Defect formation energy and maximum gap near the Fermi level for point defects in crystals that contain nitrogen

This page gathers defect formation energy and maximum gap near the Fermi level for 10 point defects in crystals that contain nitrogen. None of these numbers are measured. They come from PBEsol calculations run in the unnamed plane-wave code.

| crystal | crystal structure | defect | defect formation energy (eV) | max. gap near the Fermi level (eV) |
|---|---|---|---|---|
| MgSiN2 | Pna2_1 | Mg interstitial, cell of 33 atoms | 7.3 | 2.36 |
| Ga3AlN4 | P3m1 | Li interstitial, +3% biaxial strain in the (0001) plane, cell of 33 atoms | 2.3 | 1.92 |
| Sc3AlIn2N6 | P31m | Al-on-In antisite, cell of 36 atoms | -2.4 | 1.72 |
| YScAlGaN4 | Pm | Y-on-Sc antisite, cell of 32 atoms | 0.5 | 1.71 |
| Si3Ge3N8 | C2 | Si interstitial, cell of 29 atoms | 6.0 | 1.44 |
| ScAlN2 | Pna2_1 | N vacancy (site 2 of 2), cell of 31 atoms | 4.7 | 1.38 |
| YSc2Ga2N5 | R-3m | Y-on-Sc antisite, cell of 30 atoms | 0.8 | 0.91 |
| Ge3N4 | P6_3/m | N interstitial, cell of 43 atoms | 4.4 | 0.70 |
| Sc3InN4 | R-3m | Li interstitial, cell of 33 atoms | 2.3 | 0.49 |
| YScGaN3 | P3m1 | Y-on-Ga antisite, cell of 24 atoms | -2.3 | 0.34 |

The largest maximum gap near the Fermi level in the table belongs to the Mg interstitial in MgSiN2 (2.36 eV). The smallest maximum gap near the Fermi level belongs to the Y-on-Ga antisite in YScGaN3 (0.34 eV). Sorting by maximum gap near the Fermi level does not bring any clear order into defect formation energy for this set. The 4 crystals that contain aluminium have a mean maximum gap near the Fermi level of 1.68 eV. For the others the mean is 1.04 eV. All defects here are neutral. Their energies refer to atoms exchanged with the pure elements.